Table of distance to the site's neighbours and change in volume per atom, carbon-doped crystals

Listed: distance to the site's neighbours and change in volume per atom of 13 carbon-doped crystals. All values were calculated with GFN1-xTB in tblite 0.8.0.

```
crystal    crystal structure                                                              defect  mean distance to neighbours (Å)  change in volume (%)
SiGe2Sn                 P3m1                                           C-doped, cell of 36 atoms                            2.107                 −3.74
HfTi5N6                 C2/m                                           C-doped, cell of 24 atoms                            2.131                  1.28
Ga3AlAs4                P3m1                                           C-doped, cell of 32 atoms                            2.153                 −3.73
Al2Ga3As5                 Cm                                           C-doped, cell of 30 atoms                            2.086                 −3.90
Ti8N5                  P-4m2                                           C-doped, cell of 26 atoms                            2.112                  0.54
TiN                NiAs type                                           C-doped, cell of 36 atoms                            2.113                  0.58
Si3Ge4Sn                Amm2                                           C-doped, cell of 32 atoms                            2.093                 −4.25
Si2Ge3Sn               I-4m2    C-doped, +1% biaxial strain in the (001) plane, cell of 30 atoms                            2.114                 −3.26
Sn                   diamond                                           C-doped, cell of 32 atoms                            2.210                 −5.56
B6AsP5                    Cm                                           C-doped, cell of 36 atoms                            1.687                 −3.18
BN                    Cmc2_1  C-doped, +1% biaxial strain in the (11-20) plane, cell of 32 atoms                            1.584                  0.31
Bi2Se               I4_1/amd                                           C-doped, cell of 24 atoms                            2.339                 −3.89
V2N                    P-31m                                           C-doped, cell of 27 atoms                            2.037                  0.81
```

The change in volume per atom ranges from −5.56 % for C-doped Sn to 1.28 % for C-doped HfTi5N6. The distance to the site's neighbours does not follow the change in volume per atom in any clear way here. Mean change in volume per atom: 0.70 % for the 5 crystals that contain nitrogen, −3.94 % for all others.